Listed below are 6 point defects in crystals that contain sulfur, each with its gap between filled and empty levels, change in volume per atom and distance to the site's neighbours as calculated with PBEsol in the unnamed plane-wave code.

```
crystal    crystal structure                      defect  gap between filled and empty levels (eV)  change in volume (%)  mean distance to neighbours (Å)
ZnS                 wurtzite  Mo-doped, cell of 36 atoms                                     0.271                 0.447                            2.323
HgS              zinc blende  Pb-doped, cell of 32 atoms                                     0.332                 1.904                            2.786
Cu2ZnSnS4              I-42m                      20% Hf                                     0.287                -0.240                            2.405
AgHgAsS3                  Cc                     16.7% P                                     0.000                -0.922                            2.412
Li3NbS4                P-43m                    8.33% Ga                                     1.547                 3.073                            2.563
In2HgS4             I4_1/amd  Sn-doped, cell of 28 atoms                                     0.000                 0.873                            2.638
```

Splitting the table, the 3 crystals that contain mercury average 0.111 eV in gap between filled and empty levels, and the rest 0.702 eV. As a rule, the gap between filled and empty levels tends to be larger where the change in volume per atom is larger. For Sn-doped In2HgS4, the change in volume per atom of 0.873 % exceeds the -0.240 % of Cu2ZnSnS4 with 20% Hf, yet its gap between filled and empty levels is smaller, 0.000 eV against 0.287 eV, contrary to the trend.